Calculated values of the density of states near the Fermi level, net spin moment per atom, degree of spin polarisation near the Fermi level and density are given below for 7 crystals that contain nickel. They were obtained with r2SCAN, using the unnamed plane-wave code.

```
crystal                DOS within 0.2 eV of the Fermi level (states/eV per atom)  net moment per atom (μB)  degree of spin polarisation (%)  density (g/cm³)
NiRuGe (P4/nmm)                                                            0.522                       0.6                            46.23            9.796
GaNi3 (Cu3Au type)                                                         0.571                       0.2                            61.44            9.208
Al2CoNi5 (I4/mmm)                                                          0.642                       0.4                            68.53            7.626
Co3Ni3Pd (R3m)                                                             1.002                       1.2                            71.19            9.581
FeNiSb (half-Heusler)                                                      1.181                       1.3                            73.36            7.866
BaNi3O4 (Cmmm)                                                             0.443                       0.2                            99.64            5.360
NiAgO2 (P6_3/mmc)                                                          0.408                       0.2                           100.00            7.286
```

The values of the density extend from 5.360 g/cm³, obtained for BaNi3O4, up to 9.796 g/cm³, obtained for NiRuGe. As a rule, though not without exceptions, the crystals with the higher densities are those with the lower degrees of spin polarisation near the Fermi level. The tendency does not hold for Co3Ni3Pd and GaNi3. Here Co3Ni3Pd has the higher density (9.581 g/cm³, against 9.208 g/cm³ for GaNi3), but its degree of spin polarisation near the Fermi level, 71.19 %, is higher than the 61.44 % found for GaNi3.